### Mean nearest-neighbour distance and formation energy for a set of crystals that contain titanium

Calculated mean nearest-neighbour distance and formation energy are given for 9 crystals that contain titanium. The calculations used PBEsol and were run in VASP 6.6.1.

```
crystal	structure	mean nearest-neighbour distance (Å)	formation energy (eV/atom)
BaSc2TiO6	Imm2	1.98	-3.2785
Ti2TaNbO8	Immm	1.99	-2.9356
Ti3Nb2WN6	Cmmm	2.14	-1.3899
TiCrN2	P-3m1	2.06	-1.2308
Hf2TiNbSe8	Cmm2	2.52	-0.9822
Hf3TiC4	Pm-3m	2.27	-0.9587
Hf2Ti2Si3Ge	Pm	2.52	-0.8023
TiNbSi2Ge2	C2	2.58	-0.5501
TiMoSiC	R3m	2.23	-0.4910
```

TiNbSi2Ge2 has the largest mean nearest-neighbour distance in this set (2.58 Å). The smallest value is that of BaSc2TiO6 (1.98 Å). There is a tendency for the mean nearest-neighbour distance to be larger in crystals whose formation energy is higher, with some exceptions. TiMoSiC and Hf2TiNbSe8 do not follow this tendency. TiMoSiC has the higher formation energy (-0.4910 eV/atom against -0.9822 eV/atom), but its mean nearest-neighbour distance (2.23 Å) is smaller than that of Hf2TiNbSe8 (2.52 Å).